Elastic constant C13 and maximum atomic spin moment of crystals of space group P4/mmm

This entry collects 9 crystals of space group P4/mmm. For each one I list the elastic constant C13 and maximum atomic spin moment, calculated in the unnamed plane-wave code at the PBEsol level.

<table>
<tr><th>crystal</th><th>C13 (GPa)</th><th>max. spin moment of an atom (μB)</th></tr>
<tr><td>Ta2CoRu</td><td>205.19</td><td>1.044</td></tr>
<tr><td>Ti4Al3CoCu8</td><td>134.15</td><td>1.279</td></tr>
<tr><td>Co2AuSn</td><td>162.66</td><td>0.653</td></tr>
<tr><td>NbCo6Mo</td><td>200.68</td><td>0.945</td></tr>
<tr><td>VAu3</td><td>149.81</td><td>1.425</td></tr>
<tr><td>CoPt</td><td>182.68</td><td>1.873</td></tr>
<tr><td>MgCu3O4</td><td>167.55</td><td>0.455</td></tr>
<tr><td>Ba2TiFeO6</td><td>106.09</td><td>2.584</td></tr>
<tr><td>Fe4Co3Rh</td><td>190.97</td><td>2.824</td></tr>
</table>

The elastic constant C13 runs from 106.09 GPa for Ba2TiFeO6 up to 205.19 GPa for Ta2CoRu. The maximum atomic spin moment does not follow the elastic constant C13 in any obvious way here. I split the table: the 6 crystals that contain cobalt average 179.39 GPa in elastic constant C13, the remaining ones 141.15 GPa.